## Crystals that contain silicon compared by density and volume per atom

Here we collect calculated density and volume per atom for 17 crystals that contain silicon. The calculations used r2SCAN and were run in the unnamed plane-wave code. The mean atomic mass in the table is not a result of the calculations. It follows directly from the formula.

<table>
<tr><th>crystal</th><th>structure</th><th>density (g/cm³)</th><th>mean atomic mass (u)</th><th>volume per atom (Å³)</th></tr>
<tr><td>BeSiSb2</td><td>R3m</td><td>4.7</td><td>70</td><td>24.6</td></tr>
<tr><td>LaRhSi3</td><td>I4mm</td><td>6.0</td><td>65</td><td>18.0</td></tr>
<tr><td>Si3As2</td><td>P-3m1</td><td>4.2</td><td>47</td><td>18.5</td></tr>
<tr><td>HfSiO4</td><td>I4_1/amd</td><td>7.0</td><td>45</td><td>10.8</td></tr>
<tr><td>Ga2Si3</td><td>P-3m1</td><td>4.1</td><td>45</td><td>18.2</td></tr>
<tr><td>GaSi2</td><td>I4/mmm</td><td>4.0</td><td>42</td><td>17.4</td></tr>
<tr><td>TiSi</td><td>Cmmm</td><td>4.4</td><td>38</td><td>14.4</td></tr>
<tr><td>TiSi3</td><td>Cmmm</td><td>3.9</td><td>33</td><td>14.1</td></tr>
<tr><td>Si2F</td><td>P6/mmm</td><td>3.0</td><td>25</td><td>13.7</td></tr>
<tr><td>SiN</td><td>wurtzite</td><td>3.6</td><td>21</td><td>9.7</td></tr>
<tr><td>SiC</td><td>P6_3mc</td><td>3.2</td><td>20</td><td>10.3</td></tr>
<tr><td>SiC</td><td>P4/nmm</td><td>2.9</td><td>20</td><td>11.4</td></tr>
<tr><td>SiO2</td><td>P4_32_12</td><td>2.3</td><td>20</td><td>14.3</td></tr>
<tr><td>SiO2</td><td>Ia-3d</td><td>2.3</td><td>20</td><td>14.4</td></tr>
<tr><td>SiO2</td><td>P6_222</td><td>2.4</td><td>20</td><td>13.6</td></tr>
<tr><td>SiO2</td><td>Pn-3m</td><td>3.7</td><td>20</td><td>9.0</td></tr>
<tr><td>SiC3</td><td>R3m</td><td>3.3</td><td>16</td><td>8.1</td></tr>
</table>

- The density and the mean atomic mass tend to go together in this table: a higher density usually comes with a higher mean atomic mass.
- SiO2 (Pn-3m) and Si2F go against this trend. SiO2 (Pn-3m) has the higher density of the two (3.7 g/cm³ against 3.0 g/cm³), yet its mean atomic mass (20 u) is lower than that of Si2F (25 u).
- The heavier atoms of Si2F would by themselves raise its density. What makes Si2F less dense than SiO2 (Pn-3m) is the space each atom occupies: 13.7 Å³ in Si2F, against 9.0 Å³ in SiO2 (Pn-3m).